For 13 point defects in crystals that contain sulfur, the maximum atomic spin moment and density of states near the Fermi level given in the table were obtained from PBE calculations performed with VASP 6.6.1.

| crystal | crystal structure | defect | max. spin moment of an atom (μB) | DOS within 0.4 eV of the Fermi level (states/eV per atom) |
|---|---|---|---|---|
| LaCeTa2S2 | P4mm | Sc-doped, cell of 24 atoms | 0.425 | 1.30 |
| BaNiS2 | P4/nmm | 12.5% Al | 0.523 | 0.52 |
| MnS2 | Pa-3 | 12.5% Fe | 1.152 | 0.49 |
| VTl2CS | P-6m2 | 7.14% Pb | 1.229 | 0.52 |
| FeNiSb2S2 | Pm | S vacancy (next to 1 Fe, 2 Ni and 1 Sb), cell of 23 atoms | 1.334 | 0.58 |
| Co9S8 | Fm-3m | Mn-doped, cell of 34 atoms | 1.620 | 0.51 |
| V2In2S3O3 | C2 | 11.1% Cl | 1.862 | 0.36 |
| Cr2CuS4 | spinel | Cr vacancy, cell of 27 atoms | 2.687 | 0.48 |
| Ti2CuS4 | spinel | Fe-doped, cell of 28 atoms | 2.737 | 0.59 |
| FeCu2GeS4 | I-42m | Ge vacancy, cell of 31 atoms | 3.066 | 0.48 |
| In2FeS4 | spinel | Ag-doped, cell of 28 atoms | 3.372 | 0.28 |
| NaLiMn2S4 | Pmm2 | 25% As | 3.575 | 0.29 |
| MnGa2S4 | – | Bi-doped, sheet, cell of 28 atoms | 4.036 | 0.27 |

The highest density of states near the Fermi level in the table is found for Sc-doped LaCeTa2S2, at 1.30 states/eV per atom, and the lowest for Bi-doped MnGa2S4, at 0.27 states/eV per atom. In general, a larger maximum atomic spin moment goes along with a lower density of states near the Fermi level in this set. For Fe-doped Ti2CuS4 and MnS2 with 12.5% Fe the tendency does not hold. With 2.737 μB, the maximum atomic spin moment of Fe-doped Ti2CuS4 is larger than the 1.152 μB of MnS2 with 12.5% Fe, yet its density of states near the Fermi level, 0.59 states/eV per atom, is higher than 0.49 states/eV per atom.